# Results for point defects in crystals that contain antimony: change in volume per atom and maximum gap near the Fermi level

Using VASP 6.6.1, PBEsol calculations were carried out for 16 point defects in crystals that contain antimony. The table holds their calculated change in volume per atom and maximum gap near the Fermi level.

\begin{tabular}{lrrrr}
\hline
crystal & crystal structure & defect & change in volume (\%) & max. gap near the Fermi level (eV) \\
\hline
TiCoSb & R3m & Te-doped, −2\% biaxial strain in the (111) plane, cell of 24 atoms & 0.065 & 1.010 \\
AlGa2SbAs2 & Imm2 & Mg-doped, cell of 30 atoms & 0.841 & 0.414 \\
Pt4SbP7 & R3 & 7.14\% Sn & 2.683 & 0.414 \\
Al4SbP3 & Cm & Ge-doped, cell of 32 atoms & -0.251 & 0.523 \\
RbGaSbH & P3m1 & Si-doped, cell of 36 atoms & -1.201 & 0.795 \\
AlGa3Sb2As2 & P-4m2 & 8.33\% Zn & -0.371 & 0.308 \\
GaAlSb2 & Cm & 6.25\% Si & -1.721 & 0.593 \\
Al2SbAs & R3m & Be-doped, cell of 28 atoms & -2.343 & 0.478 \\
LiZnSb & P6\_3mc & Cu-doped, cell of 24 atoms & -1.690 & 0.396 \\
Al4Sb3P & Cm & 16.7\% Te & 0.109 & 0.480 \\
Al2SbP & P3m1 & Si-doped, cell of 36 atoms & 0.186 & 0.328 \\
Al5InSb6 & Pm & Zn-doped, cell of 24 atoms & -0.695 & 0.858 \\
Al4Sb3As & P-43m & Zn-doped, cell of 32 atoms & -0.454 & 0.671 \\
Ir2SbAsS2 & P2\_1 & Te-doped, cell of 24 atoms & 0.410 & 1.024 \\
Al3InSb4 & P-43m & Sn-doped, cell of 32 atoms & 0.046 & 0.700 \\
GaSb & zinc blende & V-doped, cell of 32 atoms & -0.041 & 0.292 \\
\hline
\end{tabular}

Across the table, the change in volume per atom ranged from -2.343 % for Be-doped Al2SbAs to 2.683 % for Pt4SbP7 with 7.14% Sn. Across the entries, the change in volume per atom and the maximum gap near the Fermi level varied without a clear pattern between them. For the 4 entries that contain phosphorus, the mean change in volume per atom came to 0.682 %. For the others it came to -0.596 %.